Calculated mean nearest-neighbour distance, density of states near the Fermi level, Fermi velocity and formation energy of crystals that contain selenium

For 8 crystals that contain selenium, the mean nearest-neighbour distance, density of states near the Fermi level, Fermi velocity and formation energy were calculated with LDA using GPAW 26.7.0, and the results are given in the following table.

```
crystal   structure  mean nearest-neighbour distance (Å)  DOS within 0.2 eV of the Fermi level (states/eV per atom)  mean Fermi velocity (×10⁵ m/s)  formation energy (eV/atom)
LaSe      rock salt                                2.990                                                        0.6                           6.856                      -2.053
PtPbTeSe        R3m                                2.733                                                        0.4                           7.376                      -0.256
HfTeSe         P3m1                                2.699                                                        0.2                           4.688                      -1.075
PdSe      NiAs type                                2.601                                                        0.5                           4.765                      -0.295
ScSe      rock salt                                2.670                                                        0.6                           6.855                      -1.746
AuSe           C2/m                                2.475                                                        0.2                           5.842                      -0.039
AgSe3        P4/mmm                                2.568                                                        0.4                          11.108                       0.095
AlAuSe2       P-3m1                                2.633                                                        0.3                           3.991                      -0.291
```

Crystals with a larger mean nearest-neighbour distance tended to have a lower formation energy. Compared with PdSe, PtPbTeSe had a larger mean nearest-neighbour distance, 2.733 Å against 2.601 Å, and yet a higher formation energy, -0.256 eV/atom against -0.295 eV/atom, contrary to the tendency. The mean nearest-neighbour distance ranged from 2.475 Å for AuSe to 2.990 Å for LaSe.